This table holds 10 films that contain sodium. For each one it gives the ionisation energy and minimum direct gap, as calculated with HSE06@PBE in GPAW. The structures used here come from an earlier relaxation with r2SCAN.

```
crystal        crystal structure    film  ionisation energy (eV)  minimum direct gap (eV)
Na3Sb(0001)             P6_3/mmc  19.1 Å                   3.126                    1.052
NaTaN2(11-20)               R-3m   4.7 Å                   4.321                    1.727
NaMgSb(001)               P4/nmm   7.6 Å                   3.407                    1.831
NaS(11-20)              P6_3/mmc  11.2 Å                   4.790                    2.332
NaYS2(11-20)                R-3m   6.0 Å                   5.186                    2.884
Na3PN2O6(010)               Imm2  15.7 Å                   6.498                    4.163
NaH(001)               rock salt  12.0 Å                   4.902                    4.875
NaReO4(001)               I4_1/a  11.5 Å                   9.223                    5.171
NaBiF4(11-20)               R-3m   6.0 Å                   7.324                    5.259
NaMgF3(001)                 Pnma   5.4 Å                   9.573                    7.821
```

The ionisation energy ranges from 3.126 eV for Na3Sb(0001) to 9.573 eV for NaMgF3(001). Crystals with a larger minimum direct gap mostly have a higher ionisation energy as well. There are exceptions. Among the departures from this tendency is NaMgSb(001). Its minimum direct gap of 1.831 eV exceeds the 1.727 eV of NaTaN2(11-20), whereas its ionisation energy (3.407 eV) is lower than the 4.321 eV found for NaTaN2(11-20).